Band gaps computed for crystals that contain selenium

We used GPAW with HSE06@PBE to calculate the band gaps of 11 crystals that contain selenium, and the table summarizes what came out. We took structures that had already been relaxed with r2SCAN. The mean atomic mass is not a result of the calculations but follows directly from the formula.

```
crystal	band gap (eV)	mean atomic mass (u)
Ag2GePbSe4 (Ama2)	1.67	101.43
ZrSeO (half-Heusler)	2.36	62.06
Zn3Se2S (Imm2)	2.54	64.36
Rb2B2SeS5 (P2_1)	3.18	43.18
MgSe (rock salt)	2.71	51.64
Na4Mg2SeS3 (P1)	3.51	31.57
LiGaSe2 (Pna2_1)	3.10	58.65
Mg4TeSe3 (P-43m)	2.94	57.72
Cd4Te3Se (P3m1)	1.02	113.93
YTlSe2 (I4/mcm)	1.89	112.81
Bi3SbTe3Se3 (Cm)	0.84	136.84
```

Of all the crystals listed, Na4Mg2SeS3 has the largest band gap (3.51 eV) and Bi3SbTe3Se3 the smallest (0.84 eV). On the whole, crystals with a higher mean atomic mass tend to have a smaller band gap, although the trend is not without exceptions. LiGaSe2 and MgSe go against this tendency: with a mean atomic mass of 58.65 u, LiGaSe2 exceeds MgSe (51.64 u) in this respect, yet its band gap, 3.10 eV, is larger than that of MgSe, 2.71 eV. The mean band gap is 1.60 eV among the 3 crystals that contain tellurium and 2.62 eV among those that do not.

These calculations do not establish that all the crystals can be made, and some of them exist only on paper.